**Crystals of the CdI2 type and their calculated Fermi velocity, lattice parameter a and density of states near the Fermi level**

Listed here are 10 crystals of the CdI2 type together with their Fermi velocity, lattice parameter a and density of states near the Fermi level, which were computed with PBE using Quantum ESPRESSO 7.5.

```
crystal,mean Fermi velocity (×10⁵ m/s),a (Å),DOS within 0.2 eV of the Fermi level (states/eV per atom)
Al2Si,13.666,2.8421,0.40
Ag2Au,12.784,2.9381,0.28
Al2Cu,10.097,2.8699,0.25
CaSi2,6.357,3.8896,0.18
SrSi2,6.120,3.9835,0.20
RhIr2,6.033,2.7254,1.04
BaSi2,5.466,4.0723,0.33
Al2Co,4.798,2.7818,0.58
FeCo2,3.151,2.5114,0.97
Co2Ir,3.144,2.6285,1.26
```

At one end of the range stands BaSi2, whose lattice parameter a of 4.0723 Å is the largest in the table, and at the other end FeCo2, with 2.5114 Å. In general, a larger lattice parameter a goes along with a lower density of states near the Fermi level in this set. This is not without exceptions. BaSi2, whose lattice parameter a of 4.0723 Å is larger than that of Al2Cu (2.8699 Å), has a density of states near the Fermi level of 0.33 states/eV per atom, which is higher than the 0.25 states/eV per atom of Al2Cu. Going down the group in the series CaSi2 3.8896 Å, SrSi2 3.9835 Å, BaSi2 4.0723 Å, the lattice parameter a rises at each step. Among the 4 crystals that contain silicon, the lattice parameter a averages 3.6969 Å, whereas the others give a mean of 2.7425 Å.